Results for crystals of three elements: band gap, effective hole mass and effective electron mass

Listed below are 7 crystals of three elements together with their band gap, effective hole mass and effective electron mass. These quantities were computed with PW91, and the calculations were run in Quantum ESPRESSO.

| crystal | band gap (eV) | hole mass (mₑ) | electron mass (mₑ) |
|---|---|---|---|
| ScAlN2 (R-3m) | 0.834 | 0.50 | 0.38 |
| Ga2AsP (P-4m2) | 0.773 | 0.12 | 0.05 |
| VCu3Se4 (P-43m) | 0.823 | 0.61 | 1.56 |
| MgSiAs2 (I-42d) | 1.269 | 0.21 | 0.36 |
| MgSnAs2 (I-42d) | 0.374 | 0.10 | 0.04 |
| Al2SbP (P-4m2) | 0.647 | 0.23 | 0.19 |
| BaLiBi (P-6m2) | 0.400 | 0.10 | 0.08 |

The effective electron mass and the band gap vary largely in the same direction: a larger effective electron mass usually coincides with a larger band gap. A counterexample is provided by VCu3Se4 and MgSiAs2. With an effective electron mass of 1.56 mₑ, VCu3Se4 exceeds the 0.36 mₑ of MgSiAs2 in this respect, yet its band gap is smaller: 0.823 eV, as opposed to 1.269 eV for MgSiAs2. The largest band gap in the table belongs to MgSiAs2, with 1.269 eV. The smallest band gap is that of MgSnAs2, with 0.374 eV.